All values in the table are calculated. They cover the surface energy, ionisation energy and band gap of 7 films that contain arsenic and come from r2SCAN runs in VASP.

| crystal | crystal structure | film | surface energy (J/m²) | ionisation energy (eV) | band gap (eV) |
|---|---|---|---|---|---|
| KNa2AsO4(100) | I-42m | 11.5 Å | 0.59 | 6.6 | 4.0 |
| AlAs(110) | zinc blende | 4.0 Å | 0.69 | 6.0 | 2.3 |
| Al2GaAs2P(11-20) | P3m1 | 5.9 Å | 0.91 | 5.6 | 0.7 |
| Si3As3N(0001) | P6_3/m | 5.7 Å | 0.40 | 5.6 | 1.2 |
| Al2SbAs(11-20) | P3m1 | 10.4 Å | 0.59 | 5.2 | 1.4 |
| AlGa2Sb2As(100) | Imm2 | 4.3 Å | 0.52 | 5.1 | 1.1 |
| CuAsS(100) | Pnma | 16.9 Å | 0.45 | 4.4 | 0.2 |

In most cases a crystal with a larger band gap also has a higher ionisation energy. The tendency does not hold for Al2SbAs(11-20) against Al2GaAs2P(11-20): the band gap is larger for Al2SbAs(11-20) (1.4 eV against 0.7 eV), whereas its ionisation energy is lower (5.2 eV against 5.6 eV).